# A table of net spin moments per atom for crystals of four elements

We calculated the net spin moments per atom of 10 crystals of four elements with PBE, using VASP, and collected the results in the table below. The crystal structures were relaxed beforehand with PBEsol. Unlike the other columns, the mean atomic mass needs no calculation. The formula gives it.

```
crystal,structure,mean atomic mass (u),net moment per atom (μB)
CaMnAsBr,Pmm2,62.46,1.2
MnFeCo2B2,Fmm2,41.71,0.8
MnGe3TeSe3,P4/mmm,79.67,0.6
RbCrCuN2,P-4m2,45.80,0.4
Sr3Ru2SnO9,P4/mmm,48.51,0.3
Nb2Co7WMo3,R3m,82.31,0.1
LiVGaS4,Imma,36.55,0.1
Sr3Zr2RuO9,P-3m1,46.02,0.1
Ba3RuSn2O9,P-3m1,59.63,0.1
CoCuPtMo9,P4mm,98.43,0.0
```

Sorting by mean atomic mass leaves the net spin moment per atom scattered without a visible pattern. The range of net spin moment per atom runs from 0.0 μB for CoCuPtMo9 up to 1.2 μB for CaMnAsBr. Averaged over the 3 crystals that contain manganese, the net spin moment per atom is 0.9 μB. For the others it is 0.2 μB.